# Table of minimum optical phonon frequency and Debye temperature for crystals of space group P3m1

For 9 crystals of space group P3m1, the minimum optical phonon frequency and Debye temperature were calculated with MACE-MPA-0 using MACE 0.3.16, and the results are given below.

| crystal | min. optical phonon at Γ (cm⁻¹) | elastic Debye temperature (K) |
|---|---|---|
| Ge5Sn7 | 19 | 177.50 |
| CaZn2CdO4 | 37 | 279.85 |
| MgSnPbS3 | 45 | 252.56 |
| TiVMoN3 | 64 | 613.98 |
| CoCuPt | 82 | 331.67 |
| V3Al2MoN2 | 84 | 588.25 |
| Si5SnC6 | 84 | 842.01 |
| Hf2NbC2N | 96 | 566.78 |
| TiTaNbC3 | 119 | 705.26 |

Among the listed crystals, the minimum optical phonon frequency of TiTaNbC3 is highest and that of Ge5Sn7 is lowest, with 119 cm⁻¹ and 19 cm⁻¹ respectively. The minimum optical phonon frequency and the Debye temperature largely increase together: the higher the Debye temperature, the higher the minimum optical phonon frequency in most cases.

Against this tendency, the minimum optical phonon frequency of TiVMoN3 (64 cm⁻¹) is lower than that of Hf2NbC2N (96 cm⁻¹), even though the Debye temperature of TiVMoN3 (613.98 K) is higher than that of Hf2NbC2N (566.78 K). The 3 crystals that contain carbon have a mean minimum optical phonon frequency of 100 cm⁻¹, the remaining ones a mean of 55 cm⁻¹.